The table below gives the band gap and mean nearest-neighbour distance for 13 crystals that contain magnesium, all of them calculated with PBE in the unnamed plane-wave code. It is well established that PBE tends to give band gaps below the measured values.

| crystal | structure | band gap (eV) | mean nearest-neighbour distance (Å) |
|---|---|---|---|
| Mg3ZnO4 | P2/m | 2.72 | 2.126 |
| MgHgH3F | Amm2 | 0.32 | 1.909 |
| MgGeAs2 | Pna2_1 | 0.64 | 2.498 |
| MgZn | Pmma | 0.00 | 2.851 |
| MgZn3O4 | P3m1 | 1.16 | 1.997 |
| MgAl | R-3m | 0.00 | 2.990 |
| MgAuPb8 | C222 | 0.00 | 3.014 |
| MgZnO2 | Cm | 1.88 | 1.990 |
| MgCd3O4 | Cm | 0.36 | 2.106 |
| Mg3SnO | Pm-3m | 0.00 | 2.378 |
| Mg3ZnSe4 | Pm-3m | 0.00 | 2.738 |
| La2MgInAg4 | P4/mmm | 0.00 | 3.135 |
| Mg6InCd | P4/mmm | 0.00 | 3.158 |

- I find the largest mean nearest-neighbour distance for Mg6InCd (3.158 Å) and the smallest mean nearest-neighbour distance for MgHgH3F (1.909 Å).
- On the whole, the mean nearest-neighbour distance falls as the band gap rises: where the band gap is larger, the mean nearest-neighbour distance is mostly smaller.
- I find a departure from this tendency in Mg3ZnO4 and MgHgH3F. The band gap is 2.72 eV for Mg3ZnO4 and 0.32 eV for MgHgH3F, so it is larger for Mg3ZnO4, yet the mean nearest-neighbour distance of Mg3ZnO4, 2.126 Å, is larger than the 1.909 Å of MgHgH3F.